For 12 crystals of space group P3m1 that contain tin, the mean nearest-neighbour distance, density and formation energy were calculated with PET-OMAD-S using UPET, and the results are collected in the following table. The mean atomic mass follows from the chemical formula alone and is not a result of the calculations. Whether all of these crystals can actually be made is not shown by calculations of this kind, and some of them exist only on paper.

```
crystal,mean nearest-neighbour distance (Å),mean atomic mass (u),density (g/cm³),formation energy (eV/atom)
AgSn,2.8983,113.3,8.80,0.075
Lu2Au2GeSn,2.7698,155.9,12.42,-0.767
CdSnTeSe,2.7658,109.4,5.52,-0.292
AuPdSnSb,2.7460,136.0,10.63,-0.326
Si4Sn5Pb7,2.7311,134.8,6.75,0.307
Cd3SnTeSe3,2.7019,102.6,5.45,-0.401
Si5Ge4Sn3,2.4574,65.6,4.51,0.091
Si2Ge3Sn,2.4462,65.5,4.63,0.073
Si3Ge4Sn,2.4313,61.7,4.47,0.067
Si3Ge2SnC2,2.0787,46.5,4.62,0.338
Si3SnPbC3,2.0397,55.8,5.91,0.409
NbSi2SnC2,2.0222,48.6,5.51,0.366
```

Of all the entries, Si3SnPbC3 reaches the highest formation energy and Lu2Au2GeSn the lowest formation energy, at 0.409 eV/atom and -0.767 eV/atom respectively. On the whole, a higher formation energy goes with a lower mean atomic mass in this table. For Si4Sn5Pb7 and Si3Ge4Sn the tendency does not hold. With 0.307 eV/atom, the formation energy of Si4Sn5Pb7 is higher than the 0.067 eV/atom of Si3Ge4Sn, yet its mean atomic mass, 134.8 u, is higher than 61.7 u. Taken on their own, the 7 crystals that contain silicon give a mean formation energy of 0.236 eV/atom, against -0.342 eV/atom for the rest.